### Numerical experiment: formation energy and maximum atomic spin moment of crystals that contain gallium

The table lists the formation energy and maximum atomic spin moment of 8 crystals that contain gallium, all calculated with PBE in VASP.

```
crystal	structure	formation energy (eV/atom)	max. spin moment of an atom (μB)
LaGa2Ni3	P-62m	-0.52	0.0
Y2Ga8Ni	P4/mmm	-0.49	0.0
Y6GaCo2	Immm	-0.29	0.0
Mn2GaCoN	P4/mmm	-0.27	1.5
Lu2Mn5Ga9	I4/mmm	-0.26	3.2
Mn6GaAuC2	P4/mmm	-0.11	3.0
Zn3Ga4Co7	R3	-0.07	1.1
Mn6Ga16Os7	Fm-3m	-0.02	3.1
```

No crystal in the table exceeds Mn6Ga16Os7 in formation energy (-0.02 eV/atom), and none falls below LaGa2Ni3 (-0.52 eV/atom). On the whole, the formation energy is higher where the maximum atomic spin moment is larger.

A departure from this is found for Lu2Mn5Ga9 and Zn3Ga4Co7. Although the maximum atomic spin moment of Lu2Mn5Ga9 is larger (3.2 μB versus 1.1 μB), its formation energy is lower (-0.26 eV/atom versus -0.07 eV/atom). Averaged over the 4 crystals that contain manganese, the formation energy is -0.17 eV/atom, against -0.34 eV/atom for the others.